We calculate the density, minimum direct gap and lattice parameter a of 6 crystals of space group Pccn with PBEsol, running VASP, and collect the results in this table. The mean atomic mass column needs only the formula of each crystal, not a calculation.

```
crystal  density (g/cm³)  minimum direct gap (eV)  mean atomic mass (u)  a (Å)
SnO2               4.617                     0.51                    50   5.80
As2O3              4.242                     2.86                    40   4.86
Y2O3               5.201                     3.09                    45   3.91
GeO2               3.596                     3.23                    35   4.97
SiO2               2.410                     5.55                    20   4.73
CO2                3.037                     5.78                    15   3.88
```

As a rule, though not without exceptions, the mean atomic mass is lower where the minimum direct gap is larger. Y2O3 breaks the pattern relative to As2O3. Its minimum direct gap is larger (3.09 eV against 2.86 eV), while its mean atomic mass is higher (45 u against 40 u). At 5.78 eV, the minimum direct gap of CO2 is the largest in the table. SnO2 sits at the other end with 0.51 eV.